# Calculated band gaps of crystals that contain tungsten

Calculations with LDA in Quantum ESPRESSO gave the band gaps shown here. The table contains 9 crystals that contain tungsten. The structures used here come from an earlier relaxation with rVV10. The mean atomic mass was taken from the formula, not from the calculations.

```
crystal          band gap (eV)  mean atomic mass (u)
WO2 (P6_3/mmc)            0.92                    72
WS2 (R3m)                 0.96                    83
WS2 (P6_3/mmc)            0.94                    83
WMo3Se8 (P-6m2)           0.80                    92
WMoTe2S2 (P3m1)           0.43                   100
ReWTe2S2 (P3m1)           0.00                   115
WMo3Te8 (P-6m2)           0.69                   124
WTe2 (P6_3/mmc)           0.76                   146
WTe2 (Pa-3)               0.00                   146
```

For the 5 crystals that contain tellurium, the band gap averages 0.38 eV. For all others it averages 0.91 eV. As a rule, a higher mean atomic mass comes with a smaller band gap. The trend is clear but not strict. Against the trend, the band gap of WTe2 (P6_3/mmc) is larger than that of ReWTe2S2, at 0.76 eV against 0.00 eV. This holds although the mean atomic mass of WTe2 (P6_3/mmc) is higher, at 146 u against 115 u.